## Crystals of space group R3m that contain nitrogen: volumes per atom

Using MACE with MACE-MPA-0, the volumes per atom of 10 crystals of space group R3m that contain nitrogen were calculated, and they are listed in the following table. The mean atomic mass is taken from the formula, so it is not an output of the calculations.

```
crystal,mean atomic mass (u),volume per atom (Å³)
NbCrCN,43,9.67
WMoN,98,11.92
ZrHfCN,74,12.27
Al3In2N5,38,12.64
B4Sb2PN,41,13.49
LiYNCl,36,16.65
NaTiBrN,41,16.66
Ga7BiAs3N3,69,19.72
GaIn4As2N3,72,19.94
AgCSN,41,23.37
```

For these crystals, knowing the mean atomic mass says little about the volume per atom. The volume per atom of AgCSN, 23.37 Å³, is the largest value in the table, and that of NbCrCN, 9.67 Å³, is the smallest.